Results for crystals that contain caesium: band gaps

This table collects calculated values of band gaps for 6 crystals that contain caesium. The calculations used PBE0@PBE as implemented in GPAW 26.7.0. The crystal structures had been relaxed beforehand with a different method, LDA. The column of mean atomic masses is taken from the formulas rather than computed.

```
crystal    structure  band gap (eV)  mean atomic mass (u)
Cs2NaYF6       Fm-3m         10.591                 49.17
CsRb2TaO8      I-42m          6.476                 51.07
Cs2YAgF6       Fm-3m          6.152                 57.66
Cs3TaO8        I-42m          6.620                 58.97
CsPbBr3       I4/mcm          2.745                115.96
Cs2GePbI6     Pmc2_1          3.477                130.71
```

- The band gap is largest for Cs2NaYF6 (10.591 eV). It is smallest for CsPbBr3 (2.745 eV).
- As a rule, a larger band gap goes with a lower mean atomic mass, though the rule need not hold for every pair.
- Cs3TaO8 and CsRb2TaO8 form an exception. The band gap of Cs3TaO8 (6.620 eV) is larger than that of CsRb2TaO8 (6.476 eV). Even so, the mean atomic mass of Cs3TaO8 (58.97 u) is higher than that of CsRb2TaO8 (51.07 u).